### Table: mean nearest-neighbour distance and minimum direct gap of crystals of three elements

This table holds the calculated mean nearest-neighbour distance and minimum direct gap of 14 crystals of three elements. The calculations were done in Quantum ESPRESSO at the PBEsol level. The mean atomic mass is taken from the formula of each crystal rather than from the calculations.

| crystal | structure | mean atomic mass (u) | mean nearest-neighbour distance (Å) | minimum direct gap (eV) |
|---|---|---|---|---|
| LiNbO3 | P6_3 | 29.6 | 1.9261 | 3.254 |
| ZrTi3O8 | Pm | 30.2 | 1.8549 | 3.181 |
| HfTiO4 | P4/nbm | 48.4 | 1.9149 | 3.058 |
| CsAg2Cl3 | Cmcm | 75.8 | 2.6925 | 2.331 |
| In6MoO12 | R-3 | 51.4 | 2.0202 | 2.194 |
| La2TeO2 | I4/mmm | 87.5 | 2.5960 | 2.115 |
| HfTiO4 | Pmmm | 48.4 | 1.9968 | 1.942 |
| NbRuAs | half-Heusler | 89.6 | 2.5561 | 1.520 |
| YAgSe2 | P3m1 | 88.7 | 2.6425 | 1.515 |
| GaIn3P4 | P-43m | 67.3 | 2.4412 | 0.751 |
| GeSn2N4 | P2_1/m | 52.3 | 1.9226 | 0.578 |
| ZrSeO | P4/nmm | 62.1 | 2.4141 | 0.432 |
| LaTeF | P4/nmm | 95.2 | 2.8091 | 0.414 |
| Ta3VSe10 | Amm2 | 98.8 | 2.3604 | 0.201 |

Crystals with a higher mean atomic mass mostly have a larger mean nearest-neighbour distance as well. An exception: Ta3VSe10 has a mean atomic mass of 98.8 u and CsAg2Cl3 one of 75.8 u, so the mean atomic mass of Ta3VSe10 is higher. Even so, the mean nearest-neighbour distance of Ta3VSe10 (2.3604 Å) is smaller than that of CsAg2Cl3 (2.6925 Å). LaTeF has the largest mean nearest-neighbour distance of all entries (2.8091 Å), while ZrTi3O8 has the smallest (1.8549 Å).